### Crystals that contain titanium: minimum direct gaps

These 7 crystals that contain titanium are listed with their minimum direct gaps, which we calculated with RPBE+U in VASP 6.6.1. We used structures already relaxed with PBEsol and did not relax them again. Mean atomic mass is read off the composition, so it is not a result of the runs.

| crystal | minimum direct gap (eV) | mean atomic mass (u) |
|---|---|---|
| RbTiCuN2 (P-4m2) | 1.43 | 45.0 |
| KTiCuN2 (P-4m2) | 1.53 | 35.7 |
| NaTiCuN2 (P-4m2) | 1.65 | 32.5 |
| TiPb3O5 (I4/mcm) | 1.81 | 83.3 |
| BaSrTi2O6 (P4/mmm) | 2.49 | 41.7 |
| HfTiO4 (I-4m2) | 3.17 | 48.4 |
| TiSi2O6 (C222) | 4.63 | 22.2 |

Plot minimum direct gap against mean atomic mass for this set and you get a scatter without an obvious trend. Looking at minimum direct gap, the range runs from 1.43 eV for RbTiCuN2 up to 4.63 eV for TiSi2O6.